**Survey of ionisation energy, minimum direct gap and electron affinity across films with (100) faces that contain oxygen**

This table gives the ionisation energy, minimum direct gap and electron affinity of 16 films with (100) faces that contain oxygen. The values are results of calculations with PBE in CP2K. The geometries were not relaxed with the same method. They had been relaxed with PBEsol in advance.

| crystal | crystal structure | film | ionisation energy (eV) | minimum direct gap (eV) | electron affinity (eV) |
|---|---|---|---|---|---|
| HfGeO4(100) | Cmmm | 9.7 Å | 7.83 | 0.63 | 7.19 |
| SnSiO4(100) | Pmn2_1 | 7.4 Å | 6.46 | 0.42 | 6.04 |
| TiO2(100) | rutile | 6.9 Å | 7.77 | 2.09 | 5.68 |
| BiVO4(100) | P4/nbm | 11.2 Å | 7.16 | 1.66 | 5.50 |
| GaPO4(100) | I-4 | 4.9 Å | 8.19 | 3.09 | 5.12 |
| NbAlO4(100) | C2/m | 11.6 Å | 7.77 | 3.36 | 4.46 |
| ScNbO4(100) | Pmn2_1 | 10.2 Å | 6.86 | 2.60 | 4.31 |
| TiSnO4(100) | I-4m2 | 5.8 Å | 6.34 | 2.23 | 4.28 |
| MgZn3Hg2O6(100) | C2 | 5.1 Å | 5.97 | 1.91 | 4.13 |
| KLaTi2O6(100) | I-42m | 10.9 Å | 6.13 | 2.41 | 3.72 |
| SrTiO3(100) | I4/mcm | 8.2 Å | 6.13 | 2.49 | 3.64 |
| Na3VO4(100) | I-42m | 7.5 Å | 5.45 | 1.95 | 3.50 |
| NaGeNO(100) | Pca2_1 | 14.0 Å | 5.54 | 2.35 | 3.22 |
| Sr2HfSnO6(100) | I4/m | 5.7 Å | 5.43 | 3.13 | 2.43 |
| RbNaLi2O2(100) | Pmn2_1 | 6.9 Å | 2.90 | 1.49 | 1.42 |
| BaSrTiO4(100) | I4mm | 7.9 Å | 3.70 | 2.64 | 1.32 |

- At the top of the range lies HfGeO4(100), with an electron affinity of 7.19 eV. At the bottom lies BaSrTiO4(100), with 1.32 eV.
- On the whole, the electron affinity is larger where the ionisation energy is higher. This is a tendency, not a law.
- Not every pair follows this. NbAlO4(100) has an ionisation energy of 7.77 eV, and SnSiO4(100) one of 6.46 eV. The electron affinity of NbAlO4(100) is smaller, however, at 4.46 eV compared with 6.04 eV.
- GaPO4(100) is a further exception. Its ionisation energy is higher than that of TiO2(100), 8.19 eV against 7.77 eV. Yet its electron affinity is smaller, 5.12 eV against 5.68 eV.